**Calculated density of states near the Fermi level and maximum atomic spin moment of films with (111) faces**

The following table gives density of states near the Fermi level and maximum atomic spin moment for each of 11 films with (111) faces, as calculated at the LDA (VWN) level in FLEUR. These calculations start from structures that had previously been relaxed with PBEsol.

```
crystal,crystal structure,film,DOS within 0.2 eV of the Fermi level (states/eV per atom),max. spin moment of an atom (μB)
Fe(111),–,"7 Å, Fe at the surface",1.4,2.58
Co(111),fcc,22.0 Å,1.1,1.70
Fe7Co2(111),–,"7 Å, Co at the surface",1.3,2.38
FePd3(111),Cu3Au type,4.4 Å,1.0,3.25
Fe7Ru2(111),–,"7 Å, Ru at the surface",1.5,2.36
FeCo3(111),Cu3Au type,6.0 Å,1.1,2.62
TiAg3(111),Cu3Au type,4.7 Å,1.3,0.89
Ni2Ag3Pt3(111),–,"9 Å, Pt at the surface",1.2,0.51
Fe3W(111),Cu3Au type,6.2 Å,1.3,1.26
Fe3Pt(111),Cu3Au type,4.2 Å,1.4,2.73
Fe7Ni2(111),–,"7 Å, Ni at the surface",1.3,2.55
```

No clear connection between the maximum atomic spin moment and the density of states near the Fermi level can be seen in these data. Among these crystals, FePd3(111) has the largest maximum atomic spin moment (3.25 μB), while Ni2Ag3Pt3(111) has the smallest (0.51 μB). Among the entries, 8 contain iron. Their mean maximum atomic spin moment is 2.47 μB, compared with 1.03 μB for the rest.